The table lists mean nearest-neighbour distance and surface energy for 11 films with (100) faces that contain oxygen, all computed with rigid-ion Morse in LAMMPS.

```
crystal        crystal structure    film  mean nearest-neighbour distance (Å)  surface energy (J/m²)
Mg3ZnO4(100)              I4/mmm  10.7 Å                                 2.10                  1.083
Sc2O3(100)                  C2/m  22.6 Å                                 2.07                  1.711
Mg4ZnO5(100)                C2/m  17.2 Å                                 2.04                  2.871
MgZn2O3(100)                C2/m   4.5 Å                                 2.04                  1.998
Mg2Sn3O8(100)               C2/m   4.9 Å                                 1.99                  0.621
ZrTiO4(100)                 C2/m  15.4 Å                                 1.96                  1.631
MgGeO3(100)                 Pnma   7.7 Å                                 1.86                  1.886
Li2GeO3(100)              Cmc2_1   9.6 Å                                 1.78                  0.726
Al2O3(100)                  C2/m  17.4 Å                                 1.75                  1.727
SnSiO4(100)               Pmn2_1   4.4 Å                                 1.70                  2.106
SiO2(100)               I4_1/amd   5.3 Å                                 1.67                  1.642
```

The largest mean nearest-neighbour distance belongs to Mg3ZnO4(100) (2.10 Å) and the smallest to SiO2(100) (1.67 Å). There is no clear relation between the surface energy and the mean nearest-neighbour distance in this table.